# Calculated electron affinity and band gap for films that contain oxygen

The table lists 10 films that contain oxygen. For each, it gives the electron affinity and band gap. All values were calculated with HSE06@PBE in GPAW. Before these calculations, the structures were relaxed. The method for that step was LDA.

```
crystal        crystal structure    film  electron affinity (eV)  band gap (eV)
LaYO3(010)                P2_1/m   5.6 Å                   1.095           3.83
CaZrO3(11-20)               P3m1   5.3 Å                   1.353           4.92
MgZnO2(110)               P4/mmm  12.6 Å                   2.571           3.24
LiGaO2(11-20)               R-3m   7.2 Å                   2.841           4.23
LiNbO3(11-20)                R3c  10.1 Å                   3.060           5.08
Si2N2O(010)               Cmc2_1   5.5 Å                   3.155           4.08
NbAlO4(010)                 Cmmm   6.5 Å                   3.356           4.93
SiO2(110)                 C222_1  12.9 Å                   3.953           4.16
Ga2O3(100)                  C2/m   5.9 Å                   4.174           4.15
GeO2(0001)                P3_121   7.5 Å                   4.801           4.75
```

Compare the electron affinity with the band gap. No clear pattern appears.